### Films with (0001) faces: surface energy and ionisation energy

The table below gives the surface energy and ionisation energy of 12 films with (0001) faces. I calculated all values with PBEsol in CP2K 2026.2.

| crystal | crystal structure | film | surface energy (J/m²) | ionisation energy (eV) |
|---|---|---|---|---|
| Te(0001) | P3_121 | 6.0 Å | 0.25 | 5.6 |
| AlN(0001) | P6_3/mmc | 12.6 Å | 1.01 | 5.3 |
| In2O3(0001) | R-3c | 19.3 Å | 1.27 | 6.5 |
| Ge3N4(0001) | P6_3/m | 6.2 Å | 2.00 | 6.4 |
| Al2O3(0001) | R-3c | 4.3 Å | 1.95 | 5.7 |
| TlMo3Te3(0001) | P6_3/m | 9.1 Å | 0.91 | 4.5 |
| AlCoO3(0001) | R-3 | 4.3 Å | 1.92 | 3.8 |
| AlGaO3(0001) | R-3 | 4.4 Å | 1.27 | 6.1 |
| Ga2O3(0001) | R-3c | 6.7 Å | 1.05 | 7.4 |
| Ga2Se3(0001) | P6_122 | 16.0 Å | 0.10 | 5.8 |
| GeO2(0001) | P3_221 | 11.4 Å | 0.63 | 8.3 |
| Rh2S3(0001) | R-3c | 10.6 Å | 1.27 | 5.3 |

At 8.3 eV, the ionisation energy of GeO2(0001) is the highest in the set. The lowest ionisation energy belongs to AlCoO3(0001), with 3.8 eV. Sorting the crystals by surface energy does not bring their ionisation energies into any recognizable pattern.